The table lists the substitution energy, distance to the site's neighbours and maximum gap near the Fermi level of 19 chlorine-doped crystals. All values were calculated with r2SCAN+rVV10 in the unnamed code.

```
crystal,crystal structure,defect,substitution energy (eV),mean distance to neighbours (Å),max. gap near the Fermi level (eV)
Al4SeC2S,I-4,"Cl-doped, cell of 64 atoms",0.817,2.56,1.799
CaF2,fluorite,"Cl-doped, cell of 48 atoms",3.466,2.59,7.019
BaSrTi2O6,R3m,"Cl-doped, cell of 30 atoms",3.216,2.44,2.245
SrHBr,P4/nmm,"Cl-doped, cell of 48 atoms",-0.363,3.19,4.172
Mo4Te5S3,Cm,"Cl-doped, cell of 24 atoms",0.848,2.53,0.251
HfS2,CdI2 type,"Cl-doped, cell of 27 atoms",-0.043,2.68,1.449
HfCu2Se3,C2/m,"Cl-doped, cell of 24 atoms",0.790,2.85,0.764
WMo3Te5S3,Cm,"Cl-doped, cell of 24 atoms",1.019,2.50,0.337
PbSbS2Br,C2/m,"Cl-doped, cell of 30 atoms",-0.221,2.97,1.169
Ge7SnSe8,Cm,"Cl-doped, cell of 32 atoms",0.283,2.86,0.934
WS2,R3m,"Cl-doped, cell of 48 atoms",1.697,2.52,1.080
Sn2SeS,Pmn2_1,"Cl-doped, cell of 32 atoms",0.234,2.91,0.625
GeBi4Te7,P-3m1,"Cl-doped, cell of 36 atoms",-0.353,3.00,0.663
Mg3Pb4Se4S3,R3m,"Cl-doped, cell of 42 atoms",-0.444,3.00,0.274
MoSeS,P-6m2,"Cl-doped, cell of 24 atoms",0.545,2.49,0.767
GeAs2Te4,R-3m,"Cl-doped, cell of 28 atoms",-0.385,3.01,0.372
WMo3Te7Se,P3m1,"Cl-doped, cell of 48 atoms",-0.221,2.50,0.206
WTe2,P6_3/mmc,"Cl-doped, cell of 24 atoms",-0.159,2.49,0.280
Pt2Sn3S10,C2/m,"Cl-doped, cell of 45 atoms",0.123,2.74,1.423
```

The substitution energy is highest for Cl-doped CaF2 (3.466 eV) and lowest for Cl-doped Mg3Pb4Se4S3 (-0.444 eV). Ordering the crystals by rising substitution energy puts them roughly in order of falling distance to the site's neighbours.

Compare Cl-doped HfCu2Se3 and Cl-doped WMo3Te7Se. The substitution energy is 0.790 eV for Cl-doped HfCu2Se3 and -0.221 eV for Cl-doped WMo3Te7Se, so Cl-doped HfCu2Se3 has the higher substitution energy. Still, its distance to the site's neighbours of 2.85 Å is larger than the 2.50 Å of Cl-doped WMo3Te7Se. Likewise, Cl-doped CaF2 has a higher substitution energy than Cl-doped MoSeS, at 3.466 eV against 0.545 eV, and still a larger distance to the site's neighbours, at 2.59 Å against 2.49 Å.